### Point defects in crystals that contain selenium compared by maximum shift of a host atom and defect formation energy

None of the values in this table are measured. The maximum shift of a host atom and defect formation energy of these 15 point defects in crystals that contain selenium come from r2SCAN+D3(BJ) calculations carried out in the unnamed plane-wave code.

```
crystal,crystal structure,defect,max. shift of a host atom (Å),defect formation energy (eV)
Hf3Sn3Te4Se2S6,P3,"Hf vacancy, cell of 35 atoms",1.52,5.41
NbSeS,Pm,"Nb vacancy (next to 4 S and 2 Se), cell of 35 atoms",0.68,5.24
Ta2Sn3Se10,C2/m,"Se vacancy (site 2 of 5), cell of 29 atoms",0.46,2.13
LaGaSe2O,Pca2_1,"Li interstitial, cell of 41 atoms",0.41,-0.31
Ti2Sn3Se4S6,P3m1,"S vacancy (site 2 of 6), cell of 44 atoms",0.40,2.24
Pt5Te2Se8,P-3m1,"Pt interstitial, cell of 46 atoms",0.35,1.31
Ga8Se5S3,P3m1,"Ga interstitial, cell of 49 atoms",0.29,2.18
SnSeS,P-3m1,"Sn interstitial, cell of 25 atoms",0.25,0.87
TiSnSeS3,P3m1,"Ti-on-Sn antisite (next to 6 S), cell of 36 atoms",0.13,-2.40
TaSe2,P6_3/mmc,"Ta vacancy, cell of 23 atoms",0.10,4.27
Nb2SeS3,P3m1,"S-on-Se antisite (site 1 of 2), cell of 36 atoms",0.04,-0.47
Hf2TeSe2S,P3m1,"Se-on-Te antisite, cell of 24 atoms",0.04,-0.91
TaSn2Se4S2,P3m1,"Se-on-S antisite (next to 3 Sn), cell of 36 atoms",0.04,0.25
GaIn3Se3S,P3m1,"S-on-Se antisite (site 3 of 3), cell of 32 atoms",0.03,-0.23
WMoSe2S2,Pm,"S-on-Se antisite (site 4 of 4), cell of 24 atoms",0.03,-0.50
```

A larger maximum shift of a host atom usually goes with a higher defect formation energy in this table. This is a tendency, and it has exceptions. The Li interstitial in LaGaSe2O and the Ta vacancy in TaSe2 run against this: the Li interstitial in LaGaSe2O has the larger maximum shift of a host atom (0.41 Å against 0.10 Å), yet its defect formation energy is lower (−0.31 eV against 4.27 eV). The defects are neutral, and their energies are for atoms exchanged with the pure elements.